**Computed minimum direct gap and effective electron mass for a set of crystals of space group R-3**

The minimum direct gap and effective electron mass shown for these 11 crystals of space group R-3 are calculated values, obtained with LDA in VASP 6.6.1. Before these calculations, the crystal structures were relaxed with r2SCAN. Unlike the other columns, the mean atomic mass comes straight from the formula rather than from the calculations.

```
crystal	minimum direct gap (eV)	electron mass (mₑ)	mean atomic mass (u)
RbPF6	7.3	0.566	29
RbAsF6	5.5	0.822	34
MgHfO3	4.9	1.974	50
LiTaO3	4.4	2.723	47
HfZnO3	4.2	0.399	58
ScInO3	3.3	0.432	42
Li2TaNbO6	2.8	0.595	38
TaNbH2O6	2.6	0.523	37
CaPbO3	1.8	0.336	59
TaNbAg2O6	1.5	0.418	59
LiBiO3	1.5	0.353	53
```

- Crystals with a larger effective electron mass tend to have a larger minimum direct gap as well.
- The rule does not hold for every pair. LiTaO3 has a larger effective electron mass than RbPF6 (2.723 mₑ against 0.566 mₑ), yet a smaller minimum direct gap (4.4 eV against 7.3 eV).
- Of all the crystals listed, LiTaO3 has the largest effective electron mass (2.723 mₑ) and CaPbO3 the smallest effective electron mass (0.336 mₑ).

Some of the crystals in this list exist only on paper, and calculations of this kind do not reveal which of them can be made.